For this report, 9 crystals that contain magnesium were studied. Their bulk modulus and elastic constant C11, as calculated with PBE+D3(BJ) in SIESTA, are shown in the table.

| crystal | structure | bulk modulus (GPa) | C11 (GPa) |
|---|---|---|---|
| Mg3Ag2S4 | P-43m | 54 | 71.46 |
| MgTe | zinc blende | 36 | 44.50 |
| MgZnHg2Te4 | I-4 | 41 | 49.50 |
| MgSnN2 | R3m | 114 | 212.66 |
| K2MgH2F2 | I4/mmm | 35 | 80.86 |
| Mg2AsCl | P3m1 | 51 | 90.47 |
| MgSiN2 | P3m1 | 155 | 294.71 |
| MgGeN2 | R3m | 125 | 227.52 |
| MgSiN2 | R3m | 151 | 293.89 |

On the whole, the bulk modulus tends to be higher where the elastic constant C11 is higher. An exception is K2MgH2F2: its elastic constant C11 is higher than that of MgZnHg2Te4 (80.86 GPa against 49.50 GPa), yet its bulk modulus is lower (35 GPa against 41 GPa).

For the crystals that contain nitrogen, 4 in total, the mean bulk modulus is 136 GPa. For the rest it is 43 GPa. For MgSiN2 (R3m) 151 GPa, MgGeN2 125 GPa, MgSnN2 114 GPa, where only one element is replaced by the next one down its group, the bulk modulus goes down with each step.